Densities of states near the Fermi level of crystals that contain tin

The table below lists the densities of states near the Fermi level of 11 crystals that contain tin, as calculated with optB88-vdW in CP2K. The underlying structures are those obtained from an earlier relaxation with PBE+D3(BJ). The mean atomic mass is not a result of the calculations but follows directly from the chemical formula.

| crystal | structure | mean atomic mass (u) | DOS within 0.2 eV of the Fermi level (states/eV per atom) |
|---|---|---|---|
| ZnSnN2 | P-6m2 | 53.0 | 0.26 |
| NbSnS4 | P2/m | 56.6 | 0.44 |
| NbSnS4 | C2/m | 56.6 | 0.40 |
| NbSnSeS3 | P3m1 | 64.5 | 0.51 |
| ZrSnSe2S2 | P2/m | 72.0 | 0.20 |
| TaSnSe2S2 | Pm | 87.0 | 0.39 |
| WSnSe2S2 | Cm | 87.4 | 0.29 |
| Sn3TeSe5 | P3m1 | 97.6 | 0.20 |
| HfSnTe2S2 | P3m1 | 102.8 | 0.27 |
| ZrSnTe4 | P2/m | 120.1 | 0.47 |
| ZrHfSnTe6 | P3m1 | 128.2 | 0.32 |

Those 3 crystals in the table that contain niobium average 0.45 states/eV per atom in density of states near the Fermi level, while the others average 0.30 states/eV per atom. Knowing the density of states near the Fermi level of a crystal in the table gives little indication of its mean atomic mass.